# Results for crystals that contain zinc: elastic constant C13, elastic constant C33, Young's modulus and density

In SevenNet, we ran SevenNet-l3i5 calculations on 14 crystals that contain zinc. The table holds the resulting elastic constant C13, elastic constant C33, Young's modulus and density.

```
crystal        structure  C13 (GPa)  C33 (GPa)  Young's modulus (GPa)  density (g/cm³)
Ca2ZnCdO4         P4/mmm       80.2     212.96                    159              5.1
Mg3Zn4CdO8          R-3m      106.5     257.55                    148              5.7
ZnCr4GeC2          P-6m2      110.2     253.20                    136              6.9
Ca6Ti2ZnCoO12        R32       55.3     242.81                    121              4.0
MgZn3SnO6            R3m       94.8     144.16                    116              5.3
Mg2ZnHgO4           P4mm       81.8     124.23                     91              6.7
ZnF2              rutile       82.2     180.32                     88              4.7
Mn3Zn2Au           P-3m1       69.1     199.96                     74              9.3
Zn6Se5S               R3       36.3     110.45                     60              4.9
Zn5Te2Se2S           R3m       33.3      93.22                     51              5.1
Zn3Cd2Se2S3          R3m       38.9     102.55                     50              4.7
Zn2Cd2SeS3          P3m1       40.0     107.89                     47              4.6
MgZnTe2             P3m1       23.6      68.61                     39              4.5
Zn2CdHg3Te6         P3m1       23.1      68.00                     34              6.5
```

With 159 GPa, the Young's modulus of Ca2ZnCdO4 is the highest in this table. The Young's modulus of Zn2CdHg3Te6, 34 GPa, is the lowest. Crystals with a higher elastic constant C33 tend to have a higher Young's modulus as well. Not every pair fits. Take ZnCr4GeC2 (elastic constant C33 253.20 GPa, Young's modulus 136 GPa) and Ca2ZnCdO4 (elastic constant C33 212.96 GPa, Young's modulus 159 GPa): ZnCr4GeC2 has the higher elastic constant C33, yet its Young's modulus is lower.